# Worked example: density of states near the Fermi level and work function of films that contain silicon

Below are 10 films that contain silicon. For each one the density of states near the Fermi level and work function were calculated with WC, using SIESTA. Structure relaxation was done earlier, with r2SCAN.

```json
[
  {"crystal": "PtSi(110)", "crystal structure": "Pnma", "film": "7.6 Å", "DOS within 0.2 eV of the Fermi level (states/eV per atom)": 0.344, "work function (eV)": 4.7},
  {"crystal": "ZrTiSi4(010)", "crystal structure": "P-1", "film": "5.0 Å", "DOS within 0.2 eV of the Fermi level (states/eV per atom)": 0.465, "work function (eV)": 4.0},
  {"crystal": "W2MoSi6(100)", "crystal structure": "Fmmm", "film": "9.1 Å", "DOS within 0.2 eV of the Fermi level (states/eV per atom)": 0.479, "work function (eV)": 4.3},
  {"crystal": "ZrTiSi3Ge(100)", "crystal structure": "C2", "film": "8.7 Å", "DOS within 0.2 eV of the Fermi level (states/eV per atom)": 0.487, "work function (eV)": 3.9},
  {"crystal": "TiTaSi2Ge2(100)", "crystal structure": "C2", "film": "6.4 Å", "DOS within 0.2 eV of the Fermi level (states/eV per atom)": 0.553, "work function (eV)": 4.2},
  {"crystal": "TiMoSi2(100)", "crystal structure": "Pmn2_1", "film": "7.9 Å", "DOS within 0.2 eV of the Fermi level (states/eV per atom)": 0.735, "work function (eV)": 4.2},
  {"crystal": "LaOs2Si2(100)", "crystal structure": "I4/mmm", "film": "6.3 Å", "DOS within 0.2 eV of the Fermi level (states/eV per atom)": 0.863, "work function (eV)": 3.8},
  {"crystal": "HfCoNiSi2(010)", "crystal structure": "C2/m", "film": "5.5 Å", "DOS within 0.2 eV of the Fermi level (states/eV per atom)": 0.914, "work function (eV)": 4.5},
  {"crystal": "TiSiGe(010)", "crystal structure": "Fdd2", "film": "6.5 Å", "DOS within 0.2 eV of the Fermi level (states/eV per atom)": 1.023, "work function (eV)": 3.8},
  {"crystal": "ZrHfCo4Si4(010)", "crystal structure": "C2/m", "film": "7.4 Å", "DOS within 0.2 eV of the Fermi level (states/eV per atom)": 1.033, "work function (eV)": 4.4}
]
```

Sort the crystals by density of states near the Fermi level. The work function then rises and falls without a clear trend.